Here you find 16 arsenic vacancies. For each of them, the maximum gap near the Fermi level and defect formation energy were calculated with r2SCAN in VASP, and the table shows the results.

| crystal | crystal structure | defect | max. gap near the Fermi level (eV) | defect formation energy (eV) |
|---|---|---|---|---|
| BAsO4 | I-4 | As vacancy, cell of 29 atoms | 2.988 | 9.43 |
| LuAsO4 | I4_1/amd | As vacancy, cell of 47 atoms | 2.054 | 9.66 |
| Ga3AsN2 | Cmc2_1 | As vacancy, cell of 35 atoms | 1.378 | 3.47 |
| Al2GaAs3 | Cm | As vacancy (site 3 of 6), cell of 35 atoms | 0.759 | 4.17 |
| Al5As2P3 | I-4m2 | As vacancy, cell of 49 atoms | 0.684 | 4.28 |
| Al4SbAs2P | P-42m | As vacancy, cell of 63 atoms | 0.652 | 3.84 |
| GaAlAs2 | Cm | As vacancy (site 6 of 6), cell of 35 atoms | 0.640 | 3.80 |
| Ga4SbAsP2 | I-4 | As vacancy, cell of 39 atoms | 0.610 | 3.81 |
| AlIn5As6 | Cm | As vacancy (site 3 of 6), cell of 35 atoms | 0.529 | 3.46 |
| BAs | zinc blende | As vacancy, cell of 31 atoms | 0.505 | 5.91 |
| In6As5P | Cm | As vacancy (site 5 of 5), cell of 35 atoms | 0.459 | 2.91 |
| GaInAs2 | P3m1 | As vacancy (next to 1 Ga and 3 In), cell of 35 atoms | 0.455 | 2.11 |
| MgSiAs2 | I-42d | As vacancy, cell of 31 atoms | 0.403 | 3.15 |
| In2CdSiAs4 | I-42m | As vacancy, cell of 31 atoms | 0.393 | 2.87 |
| Ga3In3As5P | Pmm2 | As vacancy (site 2 of 3), cell of 23 atoms | 0.365 | 2.95 |
| AlIn6As7 | Cm | As vacancy (site 5 of 7), cell of 27 atoms | 0.284 | 2.80 |

Of all crystals in the table, the As vacancy in BAsO4 has the largest maximum gap near the Fermi level (2.988 eV), and the As vacancy in AlIn6As7 has the smallest maximum gap near the Fermi level (0.284 eV). In most cases, the crystals whose maximum gap near the Fermi level is larger are also those whose defect formation energy is higher.

Not every pair fits. Take the As vacancy in Ga3AsN2 (maximum gap near the Fermi level 1.378 eV, defect formation energy 3.47 eV) and the As vacancy in BAs (maximum gap near the Fermi level 0.505 eV, defect formation energy 5.91 eV): the As vacancy in Ga3AsN2 has the larger maximum gap near the Fermi level, yet its defect formation energy is lower. The As vacancy in GaInAs2 is another exception. Its maximum gap near the Fermi level of 0.455 eV is larger than the value of 0.365 eV for the As vacancy in Ga3In3As5P, yet its defect formation energy, 2.11 eV, is lower than that of the As vacancy in Ga3In3As5P (2.95 eV). Averaged over the 6 crystals that contain indium, the maximum gap near the Fermi level comes to 0.414 eV. The other crystals average 1.067 eV. The defect energies are for neutral defects, with atoms exchanged with the pure elements.